Calculations with rigid-ion Morse in LAMMPS give the minimum optical phonon frequency, maximum zone-centre phonon frequency without LO shift and volume per atom of 7 crystals of four elements, collected in the table below.

\begin{tabular}{lrrr}
\hline
crystal & min. optical phonon at Γ (cm⁻¹) & max. phonon at Γ, no LO shift (cm⁻¹) & volume per atom (Å³) \\
\hline
MgZnGe2O6 (Pmc2\_1) & 100.82 & 906 & 9.34 \\
MgZnGe2O6 (Cm) & 114.11 & 888 & 10.94 \\
Ca2TiSnO6 (I4/m) & -124.41 & 889 & 11.90 \\
Sr2TiSnO6 (Fm-3m) & 26.46 & 873 & 12.73 \\
BaZrAl2O6 (P2\_1/m) & -175.71 & 898 & 13.32 \\
Ca2ZrSnO6 (Fm-3m) & -209.59 & 990 & 13.48 \\
SrCaZr2O6 (I-42m) & -119.92 & 950 & 13.70 \\
\hline
\end{tabular}

As a rule, the volume per atom falls as the minimum optical phonon frequency rises in this table. Not every pair fits. With a minimum optical phonon frequency of -119.92 cm⁻¹, SrCaZr2O6 is ahead of BaZrAl2O6 at -175.71 cm⁻¹, but its volume per atom of 13.70 Å³ is larger than the 13.32 Å³ of BaZrAl2O6. The 3 crystals that contain zirconium have a mean minimum optical phonon frequency of -168.41 cm⁻¹, the others one of 29.24 cm⁻¹. Among the phonon frequencies listed, negative values mark imaginary frequencies, and those indicate that the structure is not stable in its present form.